Set: 9 crystals that contain tantalum. Quantities: transverse speed of sound, volume per atom and density of states near the Fermi level. Source: r2SCAN calculations in the unnamed plane-wave code.

| crystal | structure | transverse speed of sound (km/s) | volume per atom (Å³) | DOS within 0.2 eV of the Fermi level (states/eV per atom) |
|---|---|---|---|---|
| ZrTaC2 | P4/mmm | 4.5 | 11.97 | 0.268 |
| ZrTi2TaN4 | P4mm | 4.5 | 10.50 | 0.395 |
| Ta3NbC4 | Cmmm | 4.2 | 11.14 | 0.321 |
| TaMoN2 | Pmm2 | 4.0 | 10.43 | 0.375 |
| TaN | P-62m | 3.7 | 11.36 | 0.085 |
| TaNiSi | half-Heusler | 2.9 | 14.87 | 0.683 |
| Ta3Al2W3 | R32 | 2.5 | 16.30 | 0.808 |
| Ta8Cr | I4/mmm | 2.0 | 17.34 | 1.184 |
| TaAg5 | C2/m | 1.8 | 17.20 | 0.406 |

In most cases, where the volume per atom is larger, the transverse speed of sound is lower. ZrTaC2 goes against this. Its volume per atom is larger than that of TaMoN2 (11.97 Å³ against 10.43 Å³). Yet its transverse speed of sound is higher (4.5 km/s against 4.0 km/s). Among the 3 crystals that contain nitrogen, the mean transverse speed of sound is 4.1 km/s. Among the others it is 3.0 km/s.